In this experiment the mean nearest-neighbour distance and work function of 7 films that contain tin were computed with PBE+D3(BJ), and CP2K 2026.2 was used for all runs. The table collects the results.

```json
[
  {"crystal": "Sr2Sn3Bi3(111)", "crystal structure": "–", "film": "12 Å, Sn at the surface", "mean nearest-neighbour distance (Å)": 3.3048, "work function (eV)": 3.4},
  {"crystal": "BaSn3(0001)", "crystal structure": "P6_3/mmc", "film": "8.1 Å", "mean nearest-neighbour distance (Å)": 3.2486, "work function (eV)": 3.5},
  {"crystal": "Sn4As3(10-11)", "crystal structure": "R-3m", "film": "10.6 Å", "mean nearest-neighbour distance (Å)": 2.7647, "work function (eV)": 4.3},
  {"crystal": "CuSn4(010)", "crystal structure": "Ccce", "film": "12.1 Å", "mean nearest-neighbour distance (Å)": 2.7564, "work function (eV)": 4.0},
  {"crystal": "Al3CuSn(001)", "crystal structure": "–", "film": "12 Å, Sn at the surface", "mean nearest-neighbour distance (Å)": 2.6876, "work function (eV)": 4.0},
  {"crystal": "CdSnS2(110)", "crystal structure": "P4/mmm", "film": "5.6 Å", "mean nearest-neighbour distance (Å)": 2.6353, "work function (eV)": 4.2},
  {"crystal": "CuSn(10-10)", "crystal structure": "NiAs type", "film": "3.6 Å", "mean nearest-neighbour distance (Å)": 2.5767, "work function (eV)": 4.3}
]
```

No crystal here exceeds Sr2Sn3Bi3(111) in mean nearest-neighbour distance, which reaches 3.3048 Å, and none falls below CuSn(10-10), which comes to 2.5767 Å. Crystals with a larger work function tend to have a smaller mean nearest-neighbour distance. Sn4As3(10-11) and Al3CuSn(001) go against this tendency: Sn4As3(10-11) has the larger work function (4.3 eV against 4.0 eV), yet its mean nearest-neighbour distance is larger, 2.7647 Å against 2.6876 Å.